Each row of the table is one of 6 films with (11-20) faces that contain nitrogen. The columns hold band gap and electron affinity, and these were computed in CP2K with PBE+D4. Before these calculations, each structure had been relaxed with PBEsol.

```json
[
  {"crystal": "GaAlN2(11-20)", "crystal structure": "P3m1", "film": "6.3 Å", "band gap (eV)": 2.30, "electron affinity (eV)": 3.542},
  {"crystal": "GaAl3N4(11-20)", "crystal structure": "P3m1", "film": "4.7 Å", "band gap (eV)": 1.87, "electron affinity (eV)": 3.578},
  {"crystal": "In2AsN(11-20)", "crystal structure": "P3m1", "film": "3.9 Å", "band gap (eV)": 1.42, "electron affinity (eV)": 3.681},
  {"crystal": "AlGaPN(11-20)", "crystal structure": "P3m1", "film": "7.0 Å", "band gap (eV)": 1.15, "electron affinity (eV)": 4.267},
  {"crystal": "InAlN2(11-20)", "crystal structure": "P3m1", "film": "5.0 Å", "band gap (eV)": 0.76, "electron affinity (eV)": 4.364},
  {"crystal": "Ga2PN(11-20)", "crystal structure": "R3m", "film": "5.3 Å", "band gap (eV)": 0.72, "electron affinity (eV)": 4.452}
]
```

The band gap and the electron affinity give exactly opposite orders. Sorting by one reverses the sequence obtained by sorting by the other. The largest band gap in this set belongs to GaAlN2(11-20), and the smallest band gap belongs to Ga2PN(11-20). Their values are 2.30 eV and 0.72 eV.